**Calculated band gap, electron affinity and ionisation energy of single layers**

Calculated with LDA in GPAW with local orbitals, the band gap, electron affinity and ionisation energy of 6 single layers are summarized in the following table. For the geometries, we relied on an earlier relaxation with r2SCAN+rVV10.

| crystal | band gap (eV) | electron affinity (eV) | ionisation energy (eV) |
|---|---|---|---|
| SiC | 2.424 | 2.69 | 5.118 |
| Ge2TeSe | 0.932 | 3.69 | 4.620 |
| Ge2Bi2Se5 | 0.642 | 4.83 | 5.468 |
| SnPS3 | 1.614 | 4.19 | 5.805 |
| B2O3 | 5.027 | 2.33 | 7.357 |
| GeH | 1.223 | 3.62 | 4.844 |

- The band gap ranges from 0.642 eV for Ge2Bi2Se5 to 5.027 eV for B2O3.
- Crystals with a larger electron affinity tend to have a smaller band gap.
- One departure from this trend involves SnPS3 and Ge2TeSe: although the electron affinity of SnPS3 is larger (4.19 eV versus 3.69 eV), its band gap, 1.614 eV, is larger than that of Ge2TeSe, 0.932 eV.
- The 3 crystals that contain germanium have a mean band gap of 0.932 eV, compared with 3.022 eV for the rest.